### Crystals that contain silicon and their calculated effective electron mass, minimum direct gap and effective hole mass

For 9 crystals that contain silicon, the table gives the effective electron mass, minimum direct gap and effective hole mass as obtained from PBE+D3(BJ) calculations carried out with VASP 6.6.1. Before these calculations, the structures were relaxed with a different method, PBEsol.

| crystal | structure | electron mass (mₑ) | minimum direct gap (eV) | hole mass (mₑ) |
|---|---|---|---|---|
| MgZnSi2O6 | R3 | 0.4 | 4.8 | 2.224 |
| Si3GeO8 | P3 | 0.6 | 4.8 | 1.924 |
| Si3GeO8 | C2 | 0.6 | 4.6 | 2.485 |
| Mg2SiSnN4 | I-4 | 0.3 | 2.5 | 1.087 |
| SiGe3O8 | P2/m | 0.3 | 2.2 | 1.292 |
| Ge2SiN4 | R3m | 0.4 | 2.0 | 0.696 |
| MgAg2SiS4 | I-4 | 0.2 | 2.0 | 1.123 |
| SiGe2SnO8 | Imm2 | 0.3 | 1.8 | 1.334 |
| SiGe3O8 | R-3 | 0.2 | 1.7 | 0.929 |

There is a general tendency in the table for the effective hole mass to be larger when the minimum direct gap is larger. Mg2SiSnN4 and SiGe2SnO8 go against this trend. Mg2SiSnN4 has the larger minimum direct gap of the two (2.5 eV against 1.8 eV), yet its effective hole mass, 1.087 mₑ, is smaller than that of SiGe2SnO8, 1.334 mₑ.